Listed below are 10 crystals of space group I-4 together with their band gap, formation energy and volume per atom. These quantities were computed with r2SCAN+D3(BJ)-ATM, and the calculations were run in the unnamed plane-wave code.

| crystal | band gap (eV) | formation energy (eV/atom) | volume per atom (Å³) |
|---|---|---|---|
| BaCaHfSnO6 | 4.9 | -3.075 | 13.450 |
| YV2GaO8 | 2.3 | -2.678 | 10.702 |
| SrCdSn2P4 | 0.5 | -0.316 | 27.463 |
| ZnAg2SnS4 | 1.0 | -0.549 | 22.683 |
| Mg2VGaP4 | 0.3 | -0.417 | 21.779 |
| HfTiGe2O8 | 3.0 | -2.665 | 9.840 |
| Hg2GeSnAs4 | 0.0 | -0.017 | 26.603 |
| MgZnSiGeP4 | 1.6 | -0.385 | 20.211 |
| YV2InO8 | 2.5 | -2.769 | 11.294 |
| YV2AlO8 | 2.4 | -2.885 | 10.457 |

As a rule, though with some deviations, the crystals whose formation energy is higher are those whose band gap is smaller. HfTiGe2O8 and YV2AlO8 do not follow the tendency. The formation energy is -2.665 eV/atom for HfTiGe2O8 and -2.885 eV/atom for YV2AlO8, so higher for HfTiGe2O8, while the band gap of HfTiGe2O8 (3.0 eV) is larger than that of YV2AlO8 (2.4 eV). Descending one group of the periodic table in a single element gives the series YV2AlO8 2.4 eV, YV2GaO8 2.3 eV, YV2InO8 2.5 eV, along which the band gap shows no uniform trend. The largest band gap in the table belongs to BaCaHfSnO6, with 4.9 eV. The smallest band gap is that of Hg2GeSnAs4, with 0.0 eV. A comparison of averages gives a mean band gap of 3.0 eV for the 5 crystals that contain oxygen, against 0.7 eV for all other entries.